For 15 films with (010) faces, minimum direct gap and electron affinity were calculated with HSE06 in VASP 6.6.1. The table sums up what came out. Before these calculations, the structures were relaxed with a different method, PBEsol.

```
crystal	crystal structure	film	minimum direct gap (eV)	electron affinity (eV)
ZrTiS4(010)	P2_1/m	3.7 Å	2.441	4.6
GaCuSeS(010)	Cc	7.7 Å	2.420	3.6
ScInN2(010)	C2/m	8.1 Å	0.628	4.1
CuAgS(010)	Cmcm	13.5 Å	1.707	4.3
Hg2SeS(010)	Cm	10.6 Å	1.469	4.5
SiGe(010)	Imm2	6.5 Å, H-capped	1.813	3.5
V2O5(010)	Pmmn	11.5 Å	3.058	5.0
SnSiO4(010)	P2_1/c	6.8 Å	3.775	5.3
Ge2TeS(010)	Cm	10.0 Å	0.998	4.0
AlInO3(010)	Cc	6.1 Å	3.624	3.9
SiGe3Br(010)	–	13 Å, H-capped, Br at the surface	0.946	4.8
ZnCdHgTe3(010)	Imm2	9.0 Å	1.910	3.6
ZrHfS4(010)	P2_1/m	7.5 Å	2.058	4.1
AlIn2Sb2P(010)	Imm2	4.4 Å	1.294	3.6
Mg3ZnO4(010)	C2/m	7.5 Å	2.815	2.8
```

The largest electron affinity in the table belongs to SnSiO4(010), at 5.3 eV, and the smallest to Mg3ZnO4(010), at 2.8 eV. We could not find any clear link between minimum direct gap and electron affinity in these results.